The table holds calculated defect formation energy and gap between filled and empty levels for 19 oxygen vacancies. All runs used PBE in VASP.

```
crystal     crystal structure                                               defect  defect formation energy (eV)  gap between filled and empty levels (eV)
TaNb2BiO10               Amm2            O vacancy (site 2 of 6), cell of 27 atoms                        −0.855                                     1.563
Zn3CdO4                    Cm            O vacancy (site 8 of 8), cell of 31 atoms                         3.075                                     0.666
ZnSb2O4              P4_2/mbc  O vacancy (next to 2 Sb and 1 Zn), cell of 27 atoms                         3.430                                     1.060
GaBiO3                    R3c                          O vacancy, cell of 29 atoms                         3.817                                     1.762
Sr2TiSnO6                C2/m            O vacancy (5-fold site), cell of 29 atoms                         3.818                                     2.107
NaCuO                  I4/mmm                          O vacancy, cell of 35 atoms                         3.933                                     1.429
NbVO5                      Cc            O vacancy (site 4 of 5), cell of 27 atoms                         4.126                                     0.000
ZnAl4CdO8               F-43m  O vacancy (next to 3 Al and 1 Cd), cell of 27 atoms                         4.205                                     1.887
NbAlPb2O6              P4/mmm  O vacancy (next to 1 Al and 1 Nb), cell of 29 atoms                         5.007                                     0.000
ZrTi2Pb3O9               Pmm2            O vacancy (site 6 of 6), cell of 29 atoms                         5.068                                     0.431
MgTi2GeO6                  R3            O vacancy (3-fold site), cell of 39 atoms                         5.096                                     0.537
AlGa3O6                    Cm            O vacancy (site 5 of 6), cell of 29 atoms                         5.270                                     2.387
Ti3Se2O4                   C2            O vacancy (site 2 of 3), cell of 26 atoms                         5.896                                     0.645
TiO2                   C222_1            O vacancy (site 1 of 3), cell of 35 atoms                         5.969                                     0.598
Li4SiO4                   P-1            O vacancy (site 3 of 4), cell of 53 atoms                         6.005                                     3.140
LaTaO4                 P2_1/c            O vacancy (site 1 of 4), cell of 23 atoms                         6.058                                     0.463
SrO                 rock salt                          O vacancy, cell of 31 atoms                         6.375                                     0.240
LiTaO3                    R3c                          O vacancy, cell of 39 atoms                         6.410                                     0.595
HfO2                 I4_1/amd                          O vacancy, cell of 29 atoms                         6.658                                     1.370
```

I note that the O vacancy in Li4SiO4 and the O vacancy in LaTaO4 are close in defect formation energy, 6.005 eV versus 6.058 eV, yet far apart in gap between filled and empty levels, 3.140 eV versus 0.463 eV. Sorting by defect formation energy does not bring the gap between filled and empty levels into any recognisable order. All defects are neutral. Their energies refer to atoms exchanged with the pure elements.